The table lists the formation energy and volume per atom of 7 crystals that contain niobium. All values were calculated with PBEsol in the unnamed plane-wave code.

```json
[
  {"crystal": "Nb3Ga", "structure": "Pm-3n", "formation energy (eV/atom)": -0.217, "volume per atom (Å³)": 16.79},
  {"crystal": "Nb3Ge", "structure": "Pm-3n", "formation energy (eV/atom)": -0.340, "volume per atom (Å³)": 16.63},
  {"crystal": "Ti2NbWSi4", "structure": "Pmm2", "formation energy (eV/atom)": -0.412, "volume per atom (Å³)": 14.87},
  {"crystal": "HfTi2Nb3CN5", "structure": "Cm", "formation energy (eV/atom)": -1.445, "volume per atom (Å³)": 10.40},
  {"crystal": "TaNb2WO8", "structure": "Cmm2", "formation energy (eV/atom)": -2.448, "volume per atom (Å³)": 11.52},
  {"crystal": "TiNbV2O8", "structure": "Cmmm", "formation energy (eV/atom)": -2.657, "volume per atom (Å³)": 10.39},
  {"crystal": "Ta5NbO15", "structure": "P1", "formation energy (eV/atom)": -2.817, "volume per atom (Å³)": 12.71}
]
```

The data show a tendency for the formation energy and the volume per atom to move together. A crystal with a higher formation energy mostly has a larger volume per atom. HfTi2Nb3CN5 runs against this tendency when compared with Ta5NbO15. Its formation energy is higher, with -1.445 eV/atom as opposed to -2.817 eV/atom. Its volume per atom, however, is smaller, with 10.40 Å³ as opposed to 12.71 Å³.